**Films with (111) faces: mean nearest-neighbour distance and ionisation energy**

Below are mean nearest-neighbour distance and ionisation energy for 7 films with (111) faces. Every value is a calculated result. The calculations used PBE and were run in Quantum ESPRESSO.

| crystal | crystal structure | film | mean nearest-neighbour distance (Å) | ionisation energy (eV) |
|---|---|---|---|---|
| CsRbS(111) | – | 9 Å, Cs at the surface | 3.4167 | 2.48 |
| Rb2S(111) | antifluorite | 18.1 Å | 3.3905 | 2.89 |
| RbNaS(111) | – | 9 Å, Na at the surface | 3.3039 | 4.14 |
| Cs2SnI6(111) | Fm-3m | 13.9 Å | 3.1779 | 5.72 |
| BaCl2(111) | fluorite | 8.5 Å | 3.1668 | 7.07 |
| PbF2(111) | fluorite | 6.9 Å | 2.4512 | 6.64 |
| CaF2(111) | fluorite | 9.4 Å | 2.3729 | 8.04 |

As a rule, the ionisation energy is lower in crystals whose mean nearest-neighbour distance is larger. The tendency does not hold for every pair. For BaCl2(111), the mean nearest-neighbour distance is larger than for PbF2(111) (3.1668 Å and 2.4512 Å), but the ionisation energy is higher (7.07 eV and 6.64 eV). For CsRbS(111), the mean nearest-neighbour distance is 3.4167 Å. No other crystal in the table reaches this value. At the other end, CaF2(111) has the smallest mean nearest-neighbour distance, 2.3729 Å.